# Maximum atomic spin moment and maximum gap near the Fermi level of point defects in crystals that contain indium: Calculated Values

The maximum atomic spin moment and maximum gap near the Fermi level of 9 point defects in crystals that contain indium were computed in SIESTA at the WC level and are listed here. The geometries used here were relaxed with PBEsol in an earlier step.

```
crystal    crystal structure                                     defect  max. spin moment of an atom (μB)  max. gap near the Fermi level (eV)
ScAl2InO6                 R3                 Zn-doped, cell of 40 atoms                             0.101                               3.158
InAlN2                  P3m1           N interstitial, cell of 37 atoms                             0.359                               0.500
In2SeS                     –          Sb-doped, sheet, cell of 32 atoms                             0.391                               1.237
AlInO3                   R32               In vacancy, cell of 39 atoms                             0.457                               2.231
ScInO3              P6_3/mmc               Sc vacancy, cell of 29 atoms                             0.481                               1.791
AlGa2InO6                 R3               In vacancy, cell of 39 atoms                             0.488                               2.338
Al3InO6                   Cm                                    5.56% N                             0.510                               2.494
InGaZnO4                 R3m               Ga vacancy, cell of 27 atoms                             0.514                               1.364
GaInB2N4                 I-4  B vacancy (site 2 of 2), cell of 31 atoms                             0.515                               1.600
```

The largest maximum gap near the Fermi level in the table belongs to Zn-doped ScAl2InO6, at 3.158 eV, and the smallest to the N interstitial in InAlN2, at 0.500 eV. Sorting by the maximum atomic spin moment leaves the maximum gap near the Fermi level without a clear pattern. Split by whether they contain oxygen, the crystals differ in mean maximum gap near the Fermi level: 2.229 eV for those 6, 1.112 eV for the others.